Calculated with PBE0@PBE in GPAW 26.7.0, the minimum direct gaps of 7 crystals that contain fluorine are collected in the table below. Before these calculations, all structures had been relaxed with PBE+D3(BJ). The mean atomic mass is not a calculated result but follows from the formula.

| crystal | structure | minimum direct gap (eV) | mean atomic mass (u) |
|---|---|---|---|
| K4SrSe2F2 | P4/mmm | 2.9 | 49 |
| LuAgH2F2 | R3m | 4.9 | 54 |
| BaSnF4 | P4/nmm | 5.2 | 55 |
| TaAsF8 | Cmmm | 5.2 | 41 |
| GeSnF8 | C2/m | 6.7 | 34 |
| AlOF | Pmmn | 8.1 | 21 |
| BeF2 | Ibam | 11.3 | 16 |

At 11.3 eV, the minimum direct gap of BeF2 is the largest in the set, and at 2.9 eV, that of K4SrSe2F2 is the smallest. Where the mean atomic mass is higher, the minimum direct gap is usually smaller. The tendency fails for BaSnF4 and K4SrSe2F2. Although BaSnF4 has the higher mean atomic mass, 55 u against 49 u, its minimum direct gap of 5.2 eV is larger than the 2.9 eV of K4SrSe2F2.